Band gaps in crystals that contain lead

Using r2SCAN+rVV10 as implemented in VASP, the band gaps were computed for 12 crystals that contain lead. The table summarizes these values. All structures had first been relaxed using rVV10, and these calculations start from the relaxed geometries. Unlike the other columns, the mean atomic mass is not calculated but is fixed by the chemical formula. It should be kept in mind that such calculations do not establish whether each of these crystals can be synthesized. Some are known only as theoretical structures.

\begin{tabular}{lrr}
\hline
crystal & band gap (eV) & mean atomic mass (u) \\
\hline
LaTaPb2O6 (Pmm2) & 2.097 & 83.0 \\
SnPbO2 (Cmc2\_1) & 1.734 & 89.5 \\
TiSnPb2O6 (P4mm) & 1.624 & 67.7 \\
TaPb2BiO6 (Pmm2) & 1.561 & 90.0 \\
PbO (P4/nmm) & 1.540 & 111.6 \\
Pb4TeSeSO (Pm) & 1.146 & 135.4 \\
Pb2TeSe (Pmc2\_1) & 0.685 & 155.2 \\
SrPbPBr (Pmm2) & 0.397 & 101.4 \\
SrPbPI (Pmm2) & 0.278 & 113.2 \\
Si3Ge2PbC2 (P3m1) & 0.000 & 57.6 \\
TaFePb2O6 (Pmm2) & 0.000 & 74.7 \\
Si4Ge2PbC3 (P3m1) & 0.000 & 50.1 \\
\hline
\end{tabular}

Sorting the crystals by band gap reveals no consistent pattern in their mean atomic mass.